Crystals that contain selenium: volume per atom and formation energy

This table holds calculated values of the volume per atom and formation energy for 20 crystals that contain selenium. The calculations were done in VASP 6.6.1 at the PBEsol level. The mean atomic mass is not a calculated result. It follows directly from the chemical formula.

| crystal | mean atomic mass (u) | volume per atom (Å³) | formation energy (eV/atom) |
|---|---|---|---|
| HgPbSe2 (P3m1) | 141 | 33.4 | -0.2192 |
| CuBiSe2 (P3m1) | 108 | 26.0 | -0.0834 |
| MnCdSe2 (Cm) | 81 | 25.8 | -0.4127 |
| TaNb3Se16I2 (I222) | 90 | 25.8 | -0.5974 |
| CrPb2TeSe2 (P3m1) | 125 | 25.5 | -0.3016 |
| Mg4CdSe3S2 (I-4m2) | 51 | 25.0 | -1.1533 |
| Y4Se3 (R-3m) | 85 | 24.9 | -1.5817 |
| Mg6TeSeS4 (P3) | 40 | 24.6 | -1.2695 |
| ZnCd3SeS3 (P1) | 72 | 24.1 | -0.6283 |
| HfSeS (Cm) | 97 | 23.3 | -1.4583 |
| GaIn2Se3 (P-3m1) | 89 | 23.2 | -0.4191 |
| CdCoSe2 (R3m) | 82 | 22.8 | -0.1550 |
| HfTi3Se8 (C2/m) | 79 | 21.6 | -1.0537 |
| Cd4SeS3 (Pm-3m) | 78 | 20.5 | -0.5066 |
| LiAsSe2 (P4/mmm) | 60 | 19.2 | -0.4914 |
| NaCuSe (P4/nmm) | 55 | 18.4 | -0.5916 |
| Cu8SeSO2 (F-43m) | 54 | 16.3 | -0.1622 |
| CoNiSe2 (P-3m1) | 69 | 14.4 | -0.2624 |
| CoCuSeO (R3m) | 54 | 13.8 | -0.3793 |
| NaH3SeO5 (Cc) | 18 | 11.6 | -1.1346 |

The volume per atom ranges from 11.6 Å³ for NaH3SeO5 up to 33.4 Å³ for HgPbSe2. Crystals with a higher mean atomic mass mostly have a larger volume per atom as well, although this is a tendency rather than a strict rule. Compare HfTi3Se8 with Mg4CdSe3S2. Although the mean atomic mass of HfTi3Se8 (79 u) is higher than that of Mg4CdSe3S2 (51 u), the volume per atom of HfTi3Se8 (21.6 Å³) is smaller than that of Mg4CdSe3S2 (25.0 Å³). Cd4SeS3 and Mg6TeSeS4 form a further exception. The mean atomic mass of Cd4SeS3 is higher (78 u against 40 u for Mg6TeSeS4), while the volume per atom of Cd4SeS3 is smaller, with 20.5 Å³ against 24.6 Å³. The 3 crystals that contain oxygen have a mean volume per atom of 13.9 Å³, while the others have a mean of 23.4 Å³.